The values in the table are not measured but calculated: shear modulus and mean nearest-neighbour distance for 9 crystals that contain germanium, obtained with LDA in CP2K.

| crystal | structure | shear modulus (GPa) | mean nearest-neighbour distance (Å) |
|---|---|---|---|
| Al2Ge2Se5 | P-3m1 | 21.39 | 2.61 |
| Zn2GePbP4 | I-4 | 46.30 | 2.35 |
| GeSn | zinc blende | 37.01 | 2.61 |
| Ge7C | R3 | 47.28 | 2.16 |
| GeSn | rock salt | 22.78 | 2.83 |
| Si6GeSn | Cm | 58.01 | 2.36 |
| SiGe | P3m1 | 61.00 | 2.36 |
| GeSnTeSe | Pmm2 | 18.00 | 2.80 |
| GeSeS | C2/m | 21.74 | 2.43 |

On the whole, the shear modulus decreases as the mean nearest-neighbour distance increases. Not every pair follows this. Although GeSn (rock salt) has a larger mean nearest-neighbour distance than Al2Ge2Se5 (2.83 Å against 2.61 Å), its shear modulus is higher (22.78 GPa against 21.39 GPa). Comparing SiGe with Ge7C gives a further exception. With a mean nearest-neighbour distance of 2.36 Å, SiGe lies above Ge7C at 2.16 Å, so SiGe has the larger mean nearest-neighbour distance. Even so, its shear modulus of 61.00 GPa is higher than the 47.28 GPa found for Ge7C. In this set, no crystal has a mean nearest-neighbour distance above that of GeSn (rock salt) (2.83 Å), and none has one below that of Ge7C (2.16 Å).